Net spin moment per atom and Fermi velocity of crystals that contain nickel

Calculations with PBE in SIESTA were carried out for 7 crystals that contain nickel, and the resulting net spin moment per atom and Fermi velocity are tabulated below.

| crystal | structure | net moment per atom (μB) | mean Fermi velocity (×10⁵ m/s) |
|---|---|---|---|
| CoNiGe2 | Pmm2 | 0.103 | 3.255 |
| FeNi | C2/m | 1.655 | 2.785 |
| Ni3Pt | Cmmm | 0.583 | 2.413 |
| Co2NiCu | I4/mmm | 0.996 | 2.654 |
| FeNi2Pt | R3m | 1.091 | 2.794 |
| Fe2NiPt | P2/m | 1.645 | 3.099 |
| CoNiCu2 | Pmm2 | 0.512 | 2.532 |

The net spin moment per atom and the Fermi velocity do not appear to be related in any clear way here. A Fermi velocity of 3.255 ×10⁵ m/s is calculated for CoNiGe2, the highest value in the table. The lowest, 2.413 ×10⁵ m/s, belongs to Ni3Pt.